In this experiment 10 crystals of two elements were calculated with PBE+D3(BJ) in the unnamed plane-wave code, and their density and band gap are set out below. The column of mean atomic mass derives from the formula alone, not from the calculations.

```
crystal               density (g/cm³)  band gap (eV)  mean atomic mass (u)
ZnBi2 (I4/mmm)                  10.46            0.0                   161
Bi2Te (P-3m1)                    9.02            0.0                   182
Ag2Se (antifluorite)             7.73            0.0                    98
As2Te3 (C2/m)                    6.44            0.2                   107
InTe (P-6m2)                     5.72            0.2                   121
NbO2 (P6_3/mmc)                  5.60            0.0                    42
In2Se3 (Pnma)                    5.24            0.8                    93
InP (R-3m)                       4.70            0.6                    73
TiO2 (I4_1/amd)                  3.86            2.1                    27
SnO2 (I-42d)                     3.86            2.3                    50
```

For the 3 crystals that contain oxygen, the mean density comes to 4.44 g/cm³. The remaining crystals average 7.04 g/cm³. On the whole, the density is lower where the band gap is larger. The tendency fails for As2Te3 relative to NbO2: the band gap is larger for As2Te3 (0.2 eV, as against 0.0 eV), whereas the density is higher (6.44 g/cm³, as against 5.60 g/cm³).